Point defects in crystals that contain sulfur: distance to the site's neighbours and change in volume per atom

I ran 10 point defects in crystals that contain sulfur through MACE at the MACE-MPA-0 level. The table gives their distance to the site's neighbours and change in volume per atom.

```
crystal	crystal structure	defect	mean distance to neighbours (Å)	change in volume (%)
Pb2SeS	C2/m	12.5% Al	2.6493	-3.5
NiS	NiAs type	8.33% Cr	2.4659	0.9
CdS	I-4m2	12.5% Mn, +2% biaxial strain in the (001) plane	2.4594	-1.8
CuS	P6_3/mmc	Se-doped, cell of 36 atoms	2.3642	1.3
Mg2Cd4SeS5	P3m1	In-doped, cell of 36 atoms	2.6112	0.6
GeS	R3m	25% Sb, −3% biaxial strain in the (0001) plane	2.7756	10.1
Cu2ZnSnS4	I-42m	In-doped, cell of 32 atoms	2.5181	1.9
MgZn3TeS3	P3m1	I-doped, cell of 32 atoms	2.8180	0.5
TiS	WC type	V-doped, cell of 36 atoms	2.4556	-0.6
Zn3SO6	R3	Cu-doped, cell of 40 atoms	2.1803	0.5
```

I see no clear link between change in volume per atom and distance to the site's neighbours in this table. GeS with 25% Sb has the largest change in volume per atom, at 10.1 %. Pb2SeS with 12.5% Al has the smallest, at −3.5 %.